## Films with (001) faces: density of states near the Fermi level and work function from calculations

What you see in the table are the density of states near the Fermi level and work function of 13 films with (001) faces, calculated with WC using SIESTA 5.4.2. The crystal structures were relaxed beforehand with PBE, and these calculations start from those structures.

| crystal | crystal structure | film | DOS within 0.2 eV of the Fermi level (states/eV per atom) | work function (eV) |
|---|---|---|---|---|
| ZrTiC2(001) | – | 9 Å, Zr at the surface | 0.21 | 3.43 |
| Ti2Ag(001) | I4/mmm | 6.0 Å | 2.32 | 3.49 |
| HfTiC2(001) | – | 9 Å, Hf at the surface | 0.18 | 3.82 |
| W2MoSi6(001) | C2/m | 17.9 Å | 0.34 | 3.89 |
| TiTa2Si6(001) | C222 | 19.8 Å | 0.50 | 4.04 |
| PtSn4(001) | Ccce | 6.5 Å | 0.52 | 4.12 |
| NiSi(001) | Pnma | 14.0 Å | 0.40 | 4.35 |
| TiC(001) | – | 9 Å, Ti at the surface | 0.17 | 4.37 |
| In2Ni3Sb2(001) | C2/m | 10.3 Å | 0.65 | 4.38 |
| NiPdGe(001) | P4/nmm | 6.3 Å | 0.14 | 4.40 |
| ScAu2(001) | I4/mmm | 8.8 Å | 0.86 | 4.46 |
| PtSi(001) | Pnma | 9.0 Å | 0.41 | 4.80 |
| NiS2(001) | Pnma | 11.1 Å | 0.66 | 5.02 |

The work function is largest for NiS2(001) (5.02 eV) and smallest for ZrTiC2(001) (3.43 eV). The density of states near the Fermi level and the work function seem unrelated for these crystals, at least in any way the table makes clear.